Transverse speed of sound, lattice parameter a and bulk modulus across crystals of space group P-3m1 that contain nitrogen

Below are 10 crystals of space group P-3m1 that contain nitrogen. For each one, the table gives transverse speed of sound, lattice parameter a and bulk modulus. The values come from PET-OMAD-S calculations in UPET 0.3.1.

```
crystal    transverse speed of sound (km/s)  a (Å)  bulk modulus (GPa)
MgZn2N2                                3.28  3.310                 138
Zr2MoN3                                3.16  3.241                 266
Hf3CN2                                 3.48  3.211                 252
Hf2VN3                                 3.29  3.138                 257
Hf2TiN3                                3.60  3.126                 247
YGa5N6                                 3.96  3.086                 197
Hf4Ta2CN5                              3.20  3.083                 261
HfNbAlN3                               3.98  3.014                 263
HfW2Mo3N6                              3.98  2.857                 335
TaMo3N4                                4.28  2.844                 339
```

Compare lattice parameter a and transverse speed of sound. In most cases, the crystal with the larger lattice parameter a has the lower transverse speed of sound. Compare Hf3CN2 with Hf4Ta2CN5. Hf3CN2 has the larger lattice parameter a: 3.211 Å against 3.083 Å. Its transverse speed of sound is higher, though: 3.48 km/s against 3.20 km/s.